Here we have 14 films with (100) faces. Their mean nearest-neighbour distance and surface energy were computed with PET-OMAD-S, using UPET.

```
crystal           crystal structure    film  mean nearest-neighbour distance (Å)  surface energy (J/m²)
NbWSi4(100)                    C2/m  16.0 Å                                2.594                  2.141
RuO2(100)                    rutile   4.5 Å                                1.887                  1.806
RuWO4(100)                     Cmmm  10.1 Å                                1.917                  1.645
TiTaSi4(100)                   C2/m  20.4 Å                                2.509                  1.453
Al2GaP3(100)                  I-4m2   3.9 Å                                2.291                  0.806
HfSiO4(100)                 P-42_1m   9.0 Å                                1.737                  0.627
Al2Ga2InAs5(100)              I-4m2   4.1 Å                                2.435                  0.569
In5Sb2P3(100)                 I-4m2   8.7 Å                                2.594                  0.518
GaIn2Sb2As(100)                Imm2   8.8 Å                                2.586                  0.424
NaZnSb(100)                  P4/nmm   4.5 Å                                2.768                  0.391
SnBi(100)                     I-4m2  15.5 Å                                3.082                  0.326
K3AuGe4(100)                   Pmmn   9.9 Å                                2.800                  0.312
KAuS(100)                      Cmcm   9.4 Å                                2.584                  0.177
CsPbBr3(100)                 I4/mcm   8.1 Å                                2.999                  0.107
```

If you compare crystals two at a time, the one with the larger mean nearest-neighbour distance mostly has the lower surface energy. The tendency does not hold for NbWSi4(100) and HfSiO4(100). The mean nearest-neighbour distance is 2.594 Å for NbWSi4(100) and 1.737 Å for HfSiO4(100), while the surface energy is 2.141 J/m² and 0.627 J/m² respectively, so the surface energy of NbWSi4(100) is higher.